Results for sheets that contain gallium: band gap, layer spacing, electron affinity and ionisation energy

For 8 sheets that contain gallium, the band gap, layer spacing, electron affinity and ionisation energy were calculated with PBE+D3(BJ) in GPAW. The results are given below.

| crystal | form | band gap (eV) | layer spacing (Å) | electron affinity (eV) | ionisation energy (eV) |
|---|---|---|---|---|---|
| GaTe | parallel, Te over Te | 1.1 | 9.126 | 3.9 | 5.1 |
| GaS | turned 180°, S over Ga | 2.1 | 7.763 | 3.9 | 6.0 |
| Ga3SeS2 | 2 layers | 1.8 | 7.821 | 4.0 | 5.8 |
| Ga4TeSe2S | 2 layers | 1.4 | 7.851 | 3.9 | 5.2 |
| GaInSeS | turned 180°, Se over a hollow | 1.2 | 8.010 | 4.7 | 5.8 |
| GaTeCl | 3 layers | 2.2 | 7.166 | 4.3 | 6.5 |
| GaSe | turned 180°, Se over Se | 1.7 | 8.615 | 3.9 | 5.6 |
| Ga2In4TeSe5 | 2 layers | 0.9 | 8.283 | 4.5 | 5.5 |

As a rule, the layer spacing falls as the band gap rises, although individual crystals deviate. The tendency does not hold for GaSe and GaInSeS. Although GaSe has a larger band gap (1.7 eV against 1.2 eV), its layer spacing is larger (8.615 Å against 8.010 Å). The largest and smallest values of band gap are found for GaTeCl (2.2 eV) and Ga2In4TeSe5 (0.9 eV) respectively.